Table: formation energy and mean nearest-neighbour distance of crystals that contain zirconium

We calculated formation energy and mean nearest-neighbour distance for 10 crystals that contain zirconium. The method was SevenNet-l3i5 and the program was SevenNet 0.13.0. The results are collected in the table below.

```
crystal	structure	formation energy (eV/atom)	mean nearest-neighbour distance (Å)
ZrHfTi2Si8	Pm	-0.5829	2.54
NaScZr2O6	Pmm2	-2.9387	2.08
ZrHfC2	R-3m	-0.9281	2.34
ZrTi3N4	R-3m	-1.7229	2.15
PbZrO3	Amm2	-2.4276	2.12
ZrHfTi2O8	I-4m2	-3.1618	1.87
SrZrO3	P4/mbm	-3.2257	2.22
ZrHfSi2O8	I-4m2	-3.1387	1.72
ZrNbPb2O6	I4mm	-2.1595	2.15
ZrAlWC	P-3m1	-0.3027	2.35
```

The highest formation energy in this set belongs to ZrAlWC, and the lowest formation energy belongs to SrZrO3. Their values are -0.3027 eV/atom and -3.2257 eV/atom. Most crystals with a larger mean nearest-neighbour distance also have a higher formation energy. This is a tendency, not a strict rule. SrZrO3 and NaScZr2O6 go against this tendency. SrZrO3 has the larger mean nearest-neighbour distance of the two (2.22 Å and 2.08 Å), but its formation energy of -3.2257 eV/atom is lower than that of NaScZr2O6, which is -2.9387 eV/atom. Of the crystals in the table, 6 contain oxygen. These have a mean formation energy of -2.8420 eV/atom. The other crystals have a mean of -0.8841 eV/atom.